## Crystals of space group I-4m2 that contain tellurium, elastic constant C33, Young's modulus and elastic constant C11 from calculation

For 7 crystals of space group I-4m2 that contain tellurium, the elastic constant C33, Young's modulus and elastic constant C11 given below were calculated with PBE using GPAW 26.7.0.

| crystal | C33 (GPa) | Young's modulus (GPa) | C11 (GPa) |
|---|---|---|---|
| Mg2HgTe2Se | 43 | 36 | 60.65 |
| MgHg2Te3 | 43 | 34 | 56.09 |
| MgCd2Te3 | 45 | 36 | 57.17 |
| Cd2HgTe3 | 46 | 36 | 56.95 |
| ZnCd2Te3 | 52 | 42 | 63.37 |
| Zn2HgTe2Se | 60 | 50 | 74.53 |
| Be2HgTe2Se | 83 | 69 | 91.29 |

Crystals that contain magnesium, 3 in number, average an elastic constant C33 of 44 GPa, the others 60 GPa. Elastic constant C33 and Young's modulus tend to rise together, a higher elastic constant C33 mostly going with a higher Young's modulus.